A look at crystals that contain zirconium through their elastic constant C11, Poisson's ratio and density of states near the Fermi level

None of the numbers in this table were measured. They are the elastic constant C11, Poisson's ratio and density of states near the Fermi level of 7 crystals that contain zirconium, computed with r2SCAN+rVV10 in VASP.

```
crystal,structure,C11 (GPa),Poisson's ratio,DOS within 0.2 eV of the Fermi level (states/eV per atom)
ZrC,rock salt,486.23,0.20,0.13
ZrN,rock salt,572.28,0.25,0.32
ZrIn3,Cu3Au type,105.31,0.38,0.53
Zr2Pd,I4/mmm,216.06,0.33,0.63
ZrCd3,Cu3Au type,111.77,0.33,0.75
ZrHg3,Cu3Au type,118.22,0.37,0.81
ZrCu,CsCl type,150.75,0.40,1.38
```

- There is a general tendency in the table for a higher Poisson's ratio to go along with a higher density of states near the Fermi level.
- Compare ZrIn3 and ZrCd3: the Poisson's ratio is higher for ZrIn3 (0.38, against 0.33), while the density of states near the Fermi level is lower (0.53 states/eV per atom, against 0.75 states/eV per atom).
- The highest Poisson's ratio belongs to ZrCu (0.40), while ZrC has the lowest (0.20).